This table gives maximum zone-centre phonon frequency without LO shift and Young's modulus for 13 crystals of space group Pmm2. The values are not measured. They were calculated with PBEsol, using GPAW.

```
crystal,"max. phonon at Γ, no LO shift (cm⁻¹)",Young's modulus (GPa)
AlBSbAs,553,120
Al2In2Sb3P,386,70
AlInSbAs,323,71
ZrHfTeO3,614,69
NbVN2,632,587
SnPbSeS,138,63
GaBSbAs,558,126
TaNb2VN4,659,581
RbYTeO,387,25
Cd4Te3S,257,41
Zn4TeSe2S,288,74
Si11Ge,505,149
GaInBiAs,213,56
```

Among these crystals, the Young's modulus ranges from 25 GPa for RbYTeO to 587 GPa for NbVN2. Crystals with a higher Young's modulus mostly have a higher maximum zone-centre phonon frequency without LO shift as well. This is a tendency, not a strict rule. Compare SnPbSeS and RbYTeO. SnPbSeS has the higher Young's modulus, 63 GPa against 25 GPa. Its maximum zone-centre phonon frequency without LO shift, however, is lower: 138 cm⁻¹ against 387 cm⁻¹. Although Al2In2Sb3P and ZrHfTeO3 are almost equal in Young's modulus (70 GPa, 69 GPa), they differ clearly in maximum zone-centre phonon frequency without LO shift (386 cm⁻¹, 614 cm⁻¹). This type of calculation does not establish that all of these crystals can be made, and some of them have never existed outside calculations.